**Minimum optical phonon frequency, maximum zone-centre phonon frequency without LO shift and lattice parameter a of crystals with the half-Heusler structure, calculated values**

This entry collects the minimum optical phonon frequency, maximum zone-centre phonon frequency without LO shift and lattice parameter a of 8 crystals with the half-Heusler structure. The values are results of PET-OMAD-S calculations performed with UPET. The column of mean atomic mass is derived from the chemical formulae rather than from the calculations.

```
crystal  min. optical phonon at Γ (cm⁻¹)  mean atomic mass (u)  max. phonon at Γ, no LO shift (cm⁻¹)   a (Å)
SrClF                             106.96                    47                                   229  6.4448
ZnInGe                             83.43                    84                                   134  6.4255
LiMgSn                            156.33                    50                                   374  6.3633
HfPdSi                            196.87                   104                                   274  6.0006
NbRhSi                            252.66                    75                                   303  5.8422
ZrCoAs                            211.89                    75                                   251  5.7814
NbNiSi                            256.50                    60                                   300  5.6139
GaAgC                             101.92                    63                                   164  5.4554
```

The minimum optical phonon frequency ranges from 83.43 cm⁻¹ for ZnInGe to 256.50 cm⁻¹ for NbNiSi. As a rule, the maximum zone-centre phonon frequency without LO shift and the minimum optical phonon frequency rise together in this table, although individual crystals may depart from this. An exception is found in LiMgSn and ZrCoAs. The maximum zone-centre phonon frequency without LO shift of LiMgSn is higher (374 cm⁻¹ against 251 cm⁻¹), but its minimum optical phonon frequency, at 156.33 cm⁻¹, is lower than that of ZrCoAs, at 211.89 cm⁻¹. Averaged over the 3 crystals that contain silicon, the minimum optical phonon frequency amounts to 235.34 cm⁻¹. For the others, the average is 132.11 cm⁻¹.